Calculations with PBEsol in GPAW were made for 9 crystals of two elements, and the elastic constant C33, transverse speed of sound and formation energy obtained from them are listed below.

| crystal | C33 (GPa) | transverse speed of sound (km/s) | formation energy (eV/atom) |
|---|---|---|---|
| SrPb2 (CdI2 type) | 36.7 | 1.33 | −0.41 |
| SiPb3 (P-4m2) | 47.6 | 1.08 | 0.40 |
| LiGa2 (P6/mmm) | 60.9 | 2.04 | −0.23 |
| InSb (wurtzite) | 86.7 | 1.89 | −0.08 |
| BaSi2 (P6/mmm) | 98.3 | 2.56 | −0.40 |
| ZnSe (wurtzite) | 125.2 | 2.30 | −0.66 |
| SiSn (wurtzite) | 137.3 | 2.91 | 0.15 |
| Li2Pt (P6/mmm) | 256.4 | 1.94 | −0.47 |
| TaIr (P4/mmm) | 500.3 | 2.48 | −0.58 |

- Of all the crystals listed, TaIr had the highest elastic constant C33 and SrPb2 the lowest.
- In most cases, a crystal with a higher elastic constant C33 than another also had a higher transverse speed of sound.
- An exception was found in Li2Pt and BaSi2. Although the elastic constant C33 was higher for Li2Pt (256.4 GPa) than for BaSi2 (98.3 GPa), the transverse speed of sound of Li2Pt was lower: 1.94 km/s against 2.56 km/s.